## Net spin moments per atom of crystals that contain oxygen

LAK calculations with VASP were performed for 13 crystals that contain oxygen, and the resulting net spin moments per atom are given in the table. Prior to these calculations, all structures were relaxed with PBE. Unlike the other quantities, the mean atomic mass is fixed by the chemical formula and requires no calculation.

```
crystal             mean atomic mass (u)  net moment per atom (μB)
MnHgPb2O4 (P4/mmm)                 91.74                     0.000
NbVO4 (Imm2)                       34.64                     0.333
Li2TaOsO6 (R3)                     48.11                     0.300
MnSO4 (Cmcm)                       25.17                     0.833
CeH3O3 (P6_3/m)                    27.31                     0.143
Ca2TaFeO6 (P4/mmm)                 41.29                     0.489
NbVO4 (P-42_1m)                    34.64                     0.333
Fe2O3 (R-3c)                       31.94                     0.000
V2O3 (R-3c)                        29.98                     0.000
AlFeAs2O6 (R3m)                    32.87                     0.500
Mg2Zn2CoO5 (Imm2)                  31.83                     0.300
Co2Ni3O5 (R-3m)                    37.39                     1.201
NbVMo2O10 (P4mm)                   35.41                     0.005
```

A clear connection between mean atomic mass and net spin moment per atom cannot be established from these data.